Results for crystals that contain chromium: elastic constant C13, elastic constant C44 and Poisson's ratio

Using UPET with PET-OMat-S, we calculated the elastic constant C13, elastic constant C44 and Poisson's ratio of 7 crystals that contain chromium. The table summarizes the values.

| crystal | C13 (GPa) | C44 (GPa) | Poisson's ratio |
|---|---|---|---|
| Cr2AlGaO6 (R3) | 127.07 | 114 | 0.2734 |
| Cr4AlN3 (P6_3/mmc) | 170.50 | 114 | 0.3190 |
| Sr2MnCrO6 (P4/mmm) | 104.08 | 105 | 0.2537 |
| LaMnCrGe2 (I-4m2) | 55.29 | 66 | 0.2205 |
| Cr7W6 (R-3m) | 184.56 | 57 | 0.3677 |
| TiCrSb (P-62m) | 81.67 | 50 | 0.3595 |
| NaCrSeS (R3m) | 28.87 | 25 | 0.2533 |

- At the upper end of the Poisson's ratio values is Cr7W6, with 0.3677. At the lower end is LaMnCrGe2, with 0.2205.
- In most cases, a higher Poisson's ratio goes together with a higher elastic constant C13.
- Compare TiCrSb and Cr2AlGaO6: the Poisson's ratio is higher for TiCrSb (0.3595 as opposed to 0.2734), yet the elastic constant C13 of TiCrSb is lower, at 81.67 GPa against 127.07 GPa.
- The Poisson's ratio of Sr2MnCrO6 (0.2537) is close to that of NaCrSeS (0.2533), but the elastic constant C13 is clearly different, at 104.08 GPa against 28.87 GPa.